# Calculated density and formation energy of crystals of space group P2/m

The following table gives calculated values of density and formation energy for 12 crystals of space group P2/m. The calculations were carried out in GPAW at the PBEsol level. Unlike the other columns, the mean atomic mass was not calculated but derived from the formula of each crystal.

\begin{tabular}{lrrr}
\hline
crystal & density (g/cm³) & mean atomic mass (u) & formation energy (eV/atom) \\
\hline
ZrNb7 & 8.588 & 93 & 0.0365 \\
MnWB8 & 6.872 & 33 & -0.2145 \\
Ge2Sn4Te3Se3 & 6.373 & 103 & -0.2571 \\
Al6Cu4IrRu & 6.988 & 59 & -0.2630 \\
TaW3Si8 & 9.701 & 80 & -0.4532 \\
VW3Si8 & 8.654 & 69 & -0.4658 \\
NbW3Si8 & 8.812 & 72 & -0.4758 \\
YScAlInN4 & 5.978 & 41 & -1.1686 \\
ZrGe3O8 & 5.890 & 36 & -2.1394 \\
Mg4GeSnO8 & 4.722 & 30 & -2.3284 \\
ZrSiGe2O8 & 5.509 & 33 & -2.3456 \\
SrZrNbPbO6 & 7.142 & 57 & -2.7057 \\
\hline
\end{tabular}

On the whole, the density is higher where the mean atomic mass is higher, even if not every pair of crystals follows this pattern. An exception to the trend appears when Ge2Sn4Te3Se3 is compared with VW3Si8. The mean atomic mass of Ge2Sn4Te3Se3, 103 u, is higher than that of VW3Si8, 69 u, and still its density is lower, 6.373 g/cm³ against 8.654 g/cm³.

For Ge2Sn4Te3Se3, the mean atomic mass is higher than for VW3Si8, yet the density is lower. The reason lies in the volume per atom: 26.918 Å³ for Ge2Sn4Te3Se3 against 13.227 Å³ for VW3Si8. Because density is the mean atomic mass divided by this volume, the roomier packing decides the comparison. A second departure from this tendency appears for ZrNb7 and NbW3Si8: although ZrNb7 has the higher mean atomic mass (93 u against 72 u), its density of 8.588 g/cm³ is lower than the 8.812 g/cm³ found for NbW3Si8. Splitting the table into the 4 crystals that contain germanium and the rest, we obtain mean density values of 5.623 g/cm³ and 7.842 g/cm³, respectively.